### Computed density of states near the Fermi level, maximum shift of a host atom, defect formation energy and outward shift of the neighbours for point defects in crystals that contain tin

This table contains density of states near the Fermi level, maximum shift of a host atom, defect formation energy and outward shift of the neighbours of 8 point defects in crystals that contain tin, computed at the PBE level with GPAW.

```
crystal,crystal structure,defect,DOS within 0.4 eV of the Fermi level (states/eV per atom),max. shift of a host atom (Å),defect formation energy (eV),mean outward shift of neighbours (Å)
SiGe2Sn,P3m1,"Ge-on-Sn antisite (next to 4 Ge), cell of 32 atoms",0.106,0.13,-0.17,-0.114
Ge7Sn,Pmm2,"Sn vacancy, cell of 31 atoms",0.232,0.58,2.18,-0.427
SnGeSiC,R3m,"Ge-on-Si antisite, −2% biaxial strain in the (0001) plane, cell of 28 atoms",0.077,0.07,0.48,0.057
Ge5Sn,P3m1,"Sn-on-Ge antisite (site 2 of 5), cell of 24 atoms",0.085,0.13,-0.09,0.108
GeSn,R-3m,"Sn-on-Ge antisite, cell of 28 atoms",0.081,0.14,0.13,0.133
Si2Ge5Sn,P3m1,"Ge vacancy (site 2 of 5), cell of 31 atoms",0.072,0.81,2.31,0.471
Si2GeSn,P3m1,"Ge-on-Si antisite (next to 1 Ge and 3 Si), cell of 36 atoms",0.128,0.05,-0.09,0.051
Li2AgSn,Heusler,"Sn-on-Ag antisite, cell of 32 atoms",0.338,0.06,0.04,0.052
```

Crystals with a larger outward shift of the neighbours mostly have a lower density of states near the Fermi level. Not all crystals follow this pattern. For the Sn-on-Ag antisite in Li2AgSn, the outward shift of the neighbours is 0.052 Å and thus larger than the −0.114 Å of the Ge-on-Sn antisite in SiGe2Sn, while the density of states near the Fermi level of the Sn-on-Ag antisite in Li2AgSn (0.338 states/eV per atom) is higher than that of the Ge-on-Sn antisite in SiGe2Sn (0.106 states/eV per atom). For the Ge-on-Si antisite in Si2GeSn and the Sn-on-Ag antisite in Li2AgSn, the values of outward shift of the neighbours lie close together (0.051 Å, 0.052 Å), whereas those of density of states near the Fermi level do not (0.128 states/eV per atom, 0.338 states/eV per atom). The outward shift of the neighbours is largest for the Ge vacancy in Si2Ge5Sn and smallest for the Sn vacancy in Ge7Sn, with values of 0.471 Å and −0.427 Å respectively. Defect energies are given for neutral defects, with atoms exchanged with the pure elements.